Below you will find 20 lithium interstitials. Their defect formation energy and maximum shift of a host atom were calculated with PET-OMat-S, and UPET was the program used.

| crystal | crystal structure | defect | defect formation energy (eV) | max. shift of a host atom (Å) |
|---|---|---|---|---|
| In2CuO4 | spinel | Li interstitial, cell of 29 atoms | -2.6 | 0.6 |
| ScInSi2O7 | C2 | Li interstitial, cell of 34 atoms | -0.5 | 0.5 |
| Al3BN4 | P-42m | Li interstitial, +2.4% biaxial strain in the (001) plane, cell of 33 atoms | 0.9 | 0.5 |
| SiO2 | Pna2_1 | Li interstitial, cell of 25 atoms | 0.3 | 0.2 |
| ZrHfO4 | I4_1/a | Li interstitial, cell of 25 atoms | 1.3 | 0.2 |
| ZrO2 | P2_1/c | Li interstitial, cell of 25 atoms | 0.2 | 0.2 |
| WSiC2 | P3m1 | Li interstitial, cell of 33 atoms | 0.7 | 0.2 |
| HfTiO4 | P-42_1m | Li interstitial, cell of 25 atoms | -1.4 | 0.1 |
| ZnSe | wurtzite | Li interstitial, cell of 37 atoms | -0.2 | 0.1 |
| SiC | wurtzite | Li interstitial, −0.75% biaxial strain in the (0001) plane, cell of 49 atoms | 1.5 | 0.1 |
| Si2GeC | P-4m2 | Li interstitial, cell of 33 atoms | 0.4 | 0.1 |
| C | diamond | Li interstitial, cell of 33 atoms | 4.3 | 0.1 |
| Ga5InAs6 | P3m1 | Li interstitial, cell of 37 atoms | -0.3 | 0.1 |
| SiGe2 | Imma | Li interstitial, cell of 31 atoms | -0.1 | 0.1 |
| TiPtSi | half-Heusler | Li interstitial, cell of 25 atoms | -0.3 | 0.1 |
| Ga3AsP2 | Cm | Li interstitial, cell of 37 atoms | -0.3 | 0.1 |
| Si | P6_3/mmc | Li interstitial, cell of 49 atoms | 0.0 | 0.1 |
| AlGa2As3 | Imm2 | Li interstitial, −1% biaxial strain in the (001) plane, cell of 31 atoms | -0.2 | 0.1 |
| Si5Sn3 | P-43m | Li interstitial, cell of 33 atoms | -0.2 | 0.0 |
| SiSn | zinc blende | Li interstitial, cell of 33 atoms | -0.2 | 0.0 |

Within this table, knowing the defect formation energy of a crystal does not help to predict its maximum shift of a host atom in any clear way. Here is another way to group the data. Taking only the 4 crystals that contain carbon, the mean defect formation energy is 1.7 eV. All the others give -0.2 eV.